### Calculated volume per atom and lattice parameter c for crystals of space group P2_1 that contain sulfur

Below are volume per atom and lattice parameter c of 10 crystals of space group P2_1 that contain sulfur. All values were calculated with MACE-MPA-0 using MACE.

| crystal | volume per atom (Å³) | c (Å) |
|---|---|---|
| Co2GeSeS2 | 14.79 | 5.630 |
| Zr2TeSO2 | 16.83 | 5.898 |
| CoAuAs2S2 | 16.97 | 5.946 |
| ZrHfTeSO2 | 16.77 | 5.968 |
| SiGeS4 | 25.07 | 5.969 |
| Hf2TeSO2 | 16.77 | 6.000 |
| Pd2TeS3 | 18.94 | 6.128 |
| NaAgGeS3 | 24.62 | 7.315 |
| MgCd2Se2S | 27.82 | 7.424 |
| Na5InSe2S2 | 25.76 | 7.981 |

As a rule, the entries with larger lattice parameters c also show larger volumes per atom. Counterexample: Hf2TeSO2, lattice parameter c 6.000 Å, volume per atom 16.77 Å³, against CoAuAs2S2, lattice parameter c 5.946 Å, volume per atom 16.97 Å³. The lattice parameter c is larger for Hf2TeSO2, the volume per atom smaller. Mean volume per atom: 16.79 Å³ for the 3 entries that contain oxygen, 22.00 Å³ for the rest.